# Outward shift of the neighbours and maximum shift of a host atom for a set of point defects in crystals that contain arsenic

Here you will find 12 point defects in crystals that contain arsenic, each with its outward shift of the neighbours and maximum shift of a host atom. None of these values are measured. They come from SevenNet-0 calculations run in SevenNet.

```
crystal     crystal structure                                              defect  mean outward shift of neighbours (Å)  max. shift of a host atom (Å)
Ga2SbAs                 P-4m2                        Sb vacancy, cell of 31 atoms                                -0.525                          0.736
Al2AsP                     Cm           P vacancy (site 3 of 3), cell of 35 atoms                                -0.342                          0.538
RbMg4ScAs4               P2/m          Mg vacancy (7-fold site), cell of 29 atoms                                -0.116                          0.531
In2AsP                  P-4m2                         P vacancy, cell of 31 atoms                                -0.400                          0.405
AlGa5As2P4               P3m1          Ga vacancy (site 2 of 5), cell of 35 atoms                                -0.276                          0.389
Ga5Sb4As                  R3m          Ga vacancy (site 1 of 5), cell of 29 atoms                                -0.287                          0.290
In4Sb3As                P-43m                 As-on-Sb antisite, cell of 32 atoms                                -0.130                          0.130
In4As3P                 P-43m                 As-on-In antisite, cell of 32 atoms                                -0.108                          0.120
B3AsP2                  I-4m2  B vacancy (next to 2 As and 2 P), cell of 29 atoms                                -0.019                          0.114
CdGeAs2                 I-42d                 Ge-on-Cd antisite, cell of 32 atoms                                -0.109                          0.109
Al3In2As5                 R3m   As-on-Al antisite (site 3 of 3), cell of 30 atoms                                 0.079                          0.089
Nb2AsC               P6_3/mmc                         C vacancy, cell of 31 atoms                                 0.034                          0.039
```

The Sb vacancy in Ga2SbAs has the largest maximum shift of a host atom in the table, at 0.736 Å. The smallest maximum shift of a host atom belongs to the C vacancy in Nb2AsC, at 0.039 Å. As a rule, the outward shift of the neighbours is smaller where the maximum shift of a host atom is larger. This is a tendency, not a strict law. The Mg vacancy in RbMg4ScAs4 and the Ga vacancy in Ga5Sb4As are an example where the tendency fails: the maximum shift of a host atom of the Mg vacancy in RbMg4ScAs4 is larger (0.531 Å against 0.290 Å), and still its outward shift of the neighbours, -0.116 Å, is larger than the -0.287 Å found for the Ga vacancy in Ga5Sb4As. On average, the maximum shift of a host atom is 0.472 Å for the 3 crystals that contain gallium, and 0.231 Å for the rest.